Here are 11 point defects in crystals that contain chromium. For each one the table gives the maximum atomic spin moment and maximum gap near the Fermi level. These are calculated values, from PBE runs in GPAW.

```
crystal    crystal structure                                                                       defect  max. spin moment of an atom (μB)  max. gap near the Fermi level (eV)
CrAuO2                  R-3m                                                 Cr vacancy, cell of 27 atoms                               2.4                                 0.3
CrAl3O6                   R3                                   Al vacancy (site 3 of 3), cell of 39 atoms                               2.6                                 1.1
CrBiO3                   R32                                                 Bi vacancy, cell of 29 atoms                               2.7                                 0.5
CrAgSe2                  R3m  Ag-on-Cr antisite, +1% biaxial strain in the (0001) plane, cell of 28 atoms                               2.7                                 0.3
NaCrSeS                  R3m                                                 Na vacancy, cell of 27 atoms                               2.7                                 0.9
CrCl3                      –                                            Ti-doped, sheet, cell of 32 atoms                               2.8                                 1.3
Cr4AlCuS8              F-43m                          S vacancy (next to 1 Al and 3 Cr), cell of 27 atoms                               2.8                                 0.3
CrGeTe3                    –                                                                 25% V, sheet                               2.9                                 0.2
Cr2SiO4                 Fddd                                                    B-doped, cell of 28 atoms                               3.3                                 0.6
MnCr2S4               spinel                                                 Mn vacancy, cell of 27 atoms                               4.0                                 0.3
MnCr2O4               spinel                                                 Mn vacancy, cell of 27 atoms                               4.2                                 0.7
```

Sorting by maximum gap near the Fermi level does not sort by maximum atomic spin moment. In this set they seem unrelated. Ti-doped CrCl3 has the largest maximum gap near the Fermi level in the table, at 1.3 eV. CrGeTe3 with 25% V has the smallest maximum gap near the Fermi level, at 0.2 eV.